# Computed mean nearest-neighbour distance, density of states near the Fermi level, elastic constant C33 and elastic constant C11 across crystals of space group I-4m2

This table holds calculated mean nearest-neighbour distance, density of states near the Fermi level, elastic constant C33 and elastic constant C11 for 16 crystals of space group I-4m2. The method was PBEsol, and the program was the unnamed code.

```json
[
  {"crystal": "Hf2TiNbN4", "mean nearest-neighbour distance (Å)": 2.185, "DOS within 0.2 eV of the Fermi level (states/eV per atom)": 0.408, "C33 (GPa)": 649, "C11 (GPa)": 653.42},
  {"crystal": "AlCuRu2", "mean nearest-neighbour distance (Å)": 2.622, "DOS within 0.2 eV of the Fermi level (states/eV per atom)": 0.957, "C33 (GPa)": 283, "C11 (GPa)": 286.09},
  {"crystal": "BaMgGa3", "mean nearest-neighbour distance (Å)": 2.812, "DOS within 0.2 eV of the Fermi level (states/eV per atom)": 0.356, "C33 (GPa)": 78, "C11 (GPa)": 77.39},
  {"crystal": "VWC", "mean nearest-neighbour distance (Å)": 2.003, "DOS within 0.2 eV of the Fermi level (states/eV per atom)": 0.655, "C33 (GPa)": 284, "C11 (GPa)": 615.32},
  {"crystal": "NbWO4", "mean nearest-neighbour distance (Å)": 1.987, "DOS within 0.2 eV of the Fermi level (states/eV per atom)": 0.234, "C33 (GPa)": 319, "C11 (GPa)": 751.81},
  {"crystal": "HfPtRuSi2", "mean nearest-neighbour distance (Å)": 2.456, "DOS within 0.2 eV of the Fermi level (states/eV per atom)": 0.357, "C33 (GPa)": 381, "C11 (GPa)": 327.41},
  {"crystal": "Zr2HfTiN4", "mean nearest-neighbour distance (Å)": 2.204, "DOS within 0.2 eV of the Fermi level (states/eV per atom)": 0.360, "C33 (GPa)": 599, "C11 (GPa)": 596.97},
  {"crystal": "ZrHf2TiN4", "mean nearest-neighbour distance (Å)": 2.213, "DOS within 0.2 eV of the Fermi level (states/eV per atom)": 0.349, "C33 (GPa)": 600, "C11 (GPa)": 609.37},
  {"crystal": "Cu2AgPt", "mean nearest-neighbour distance (Å)": 2.657, "DOS within 0.2 eV of the Fermi level (states/eV per atom)": 0.349, "C33 (GPa)": 225, "C11 (GPa)": 194.50},
  {"crystal": "VWO4", "mean nearest-neighbour distance (Å)": 1.931, "DOS within 0.2 eV of the Fermi level (states/eV per atom)": 0.341, "C33 (GPa)": 302, "C11 (GPa)": 733.22},
  {"crystal": "Hf2TiTaN4", "mean nearest-neighbour distance (Å)": 2.186, "DOS within 0.2 eV of the Fermi level (states/eV per atom)": 0.394, "C33 (GPa)": 673, "C11 (GPa)": 675.74},
  {"crystal": "CuAg2Sn", "mean nearest-neighbour distance (Å)": 2.854, "DOS within 0.2 eV of the Fermi level (states/eV per atom)": 0.255, "C33 (GPa)": 129, "C11 (GPa)": 126.93},
  {"crystal": "Zr2HfNbN4", "mean nearest-neighbour distance (Å)": 2.239, "DOS within 0.2 eV of the Fermi level (states/eV per atom)": 0.382, "C33 (GPa)": 635, "C11 (GPa)": 635.89},
  {"crystal": "Ti2Mo2CN", "mean nearest-neighbour distance (Å)": 2.014, "DOS within 0.2 eV of the Fermi level (states/eV per atom)": 0.798, "C33 (GPa)": 233, "C11 (GPa)": 458.79},
  {"crystal": "TiAl2Ir", "mean nearest-neighbour distance (Å)": 2.735, "DOS within 0.2 eV of the Fermi level (states/eV per atom)": 0.460, "C33 (GPa)": 238, "C11 (GPa)": 240.27},
  {"crystal": "ZrTi2WSi4", "mean nearest-neighbour distance (Å)": 2.514, "DOS within 0.2 eV of the Fermi level (states/eV per atom)": 0.548, "C33 (GPa)": 338, "C11 (GPa)": 328.26}
]
```

- A larger mean nearest-neighbour distance usually goes with a lower elastic constant C11 in this table.
- Compare Zr2HfNbN4 and Ti2Mo2CN. Zr2HfNbN4 has the larger mean nearest-neighbour distance, 2.239 Å against 2.014 Å. Its elastic constant C11, 635.89 GPa, is still higher than the 458.79 GPa of Ti2Mo2CN.
- The mean nearest-neighbour distance spans from 1.931 Å for VWO4 to 2.854 Å for CuAg2Sn.